Table of calculated densities for crystals that contain niobium

Calculations with PBE, carried out in VASP 6.6.1, provided the densities of the 7 crystals that contain niobium given in the table. The column for the mean atomic mass contains no calculated results, since this quantity is determined by the formula.

\begin{tabular}{lrr}
\hline
crystal & density (g/cm³) & mean atomic mass (u) \\
\hline
NbSiO4 (Cmmm) & 5.18 & 30.8 \\
Ti2NbB3 (P-3m1) & 5.17 & 36.8 \\
La2NbO5 (I4/m) & 5.94 & 56.3 \\
Nb2O (P6\_3/mmc) & 8.15 & 67.3 \\
TaNbO (Pmmm) & 11.69 & 96.6 \\
NbGaI2 (P-3m1) & 6.08 & 104.1 \\
Zr2NbTe4 (P-3m1) & 7.18 & 112.3 \\
\hline
\end{tabular}

In general, a higher density is accompanied by a higher mean atomic mass. Counter to this tendency, the mean atomic mass of Nb2O (67.3 u) is lower than that of NbGaI2 (104.1 u), even though the density of Nb2O is higher (8.15 g/cm³ vs 6.08 g/cm³). Since density is the mean atomic mass divided by the volume per atom, the lower density of NbGaI2 relative to Nb2O results from the larger volume taken up by its atoms (28.4 Å³ against 13.7 Å³), despite their greater mass. The density is highest for TaNbO (11.69 g/cm³) and lowest for Ti2NbB3 (5.17 g/cm³).